# Point defects in crystals that contain nickel: maximum atomic spin moment, maximum shift of a host atom and outward shift of the neighbours

Calculations with VASP 6.6.1 at the PBEsol level furnish the maximum atomic spin moment, maximum shift of a host atom and outward shift of the neighbours of the 12 point defects in crystals that contain nickel collected in the following table.

| crystal | crystal structure | defect | max. spin moment of an atom (μB) | max. shift of a host atom (Å) | mean outward shift of neighbours (Å) |
|---|---|---|---|---|---|
| V2CoNiSi2 | R3m | Si vacancy (next to 3 Co and 1 Ni), cell of 23 atoms | 0.00 | 0.07 | 0.033 |
| Ni3Sn | P6_3/mmc | Ni-on-Sn antisite, cell of 24 atoms | 0.50 | 0.08 | -0.071 |
| NiCuPt | half-Heusler | Pt vacancy, cell of 23 atoms | 0.82 | 0.77 | -0.769 |
| Al2CoNi3 | P4mm | Co vacancy, cell of 23 atoms | 0.86 | 0.23 | -0.110 |
| CoNi3Si8 | Pm-3m | Co-on-Si antisite, cell of 24 atoms | 1.16 | 0.08 | 0.063 |
| CdNi3O4 | Pm-3m | Ni-on-Cd antisite, cell of 32 atoms | 1.48 | 0.25 | -0.252 |
| NiP2O6 | P-31m | O vacancy, cell of 26 atoms | 1.63 | 0.11 | -0.053 |
| FeCo4Ni3 | P-4m2 | Ni-on-Fe antisite, cell of 32 atoms | 2.67 | 0.02 | -0.004 |
| Fe2CoNi | P4/mmm | Fe vacancy, cell of 31 atoms | 2.70 | 0.20 | -0.064 |
| Cr2CoNiSb2 | R3m | Co vacancy, cell of 23 atoms | 3.02 | 0.12 | -0.077 |
| MnNiSb | half-Heusler | Ni vacancy, cell of 23 atoms | 3.68 | 0.07 | -0.058 |
| MnNi3F8 | P2/m | Mn-on-Ni antisite (site 1 of 2), cell of 24 atoms | 4.43 | 0.08 | 0.057 |

On the whole, crystals with a larger maximum shift of a host atom have a smaller outward shift of the neighbours, though the tendency is not without exceptions. Compare the Co-on-Si antisite in CoNi3Si8 with the Ni-on-Fe antisite in FeCo4Ni3: the maximum shift of a host atom is larger for the Co-on-Si antisite in CoNi3Si8 (0.08 Å, against 0.02 Å), whereas the outward shift of the neighbours is larger (0.063 Å, against -0.004 Å). Likewise, the Mn-on-Ni antisite in MnNi3F8 has a larger maximum shift of a host atom than the Ni vacancy in MnNiSb (0.08 Å and 0.07 Å respectively), but the outward shift of the neighbours of the Mn-on-Ni antisite in MnNi3F8, at 0.057 Å, is larger than that of the Ni vacancy in MnNiSb, at -0.058 Å.